# Crystals of space group Cm: mean nearest-neighbour distance and density

For 12 crystals of space group Cm, the mean nearest-neighbour distance and density were calculated with PBEsol in VASP and are given below. The column for mean atomic mass is derived from the formula alone.

| crystal | mean nearest-neighbour distance (Å) | density (g/cm³) | mean atomic mass (u) |
|---|---|---|---|
| TaNbSb2As2 | 2.70 | 9.27 | 111.2 |
| Zr5HfN6O3 | 2.12 | 7.15 | 51.1 |
| ScGe2BiTe4Se | 2.79 | 6.30 | 109.8 |
| Ga5Sb2As3 | 2.49 | 5.44 | 81.7 |
| Zn3GeO4 | 1.93 | 5.43 | 41.6 |
| CdCu2SnTeS3 | 2.37 | 5.32 | 72.7 |
| Ga2In2SbAsP2 | 2.47 | 5.12 | 78.5 |
| YSc4GaN6 | 2.18 | 5.06 | 35.2 |
| Al3Ga2InN6 | 1.92 | 5.03 | 34.9 |
| Y3AlO6 | 2.01 | 4.66 | 39.0 |
| Y2VInO7 | 1.91 | 4.48 | 41.4 |
| NbVMn2O7 | 1.84 | 4.26 | 33.2 |

The mean nearest-neighbour distance follows the mean atomic mass in most cases: a higher mean atomic mass, a larger mean nearest-neighbour distance. Zn3GeO4 has a higher mean atomic mass than YSc4GaN6, 41.6 u against 35.2 u, but a smaller mean nearest-neighbour distance, 1.93 Å against 2.18 Å. This runs against the trend. Of all entries, the mean nearest-neighbour distance is largest for ScGe2BiTe4Se, at 2.79 Å, and smallest for NbVMn2O7, at 1.84 Å.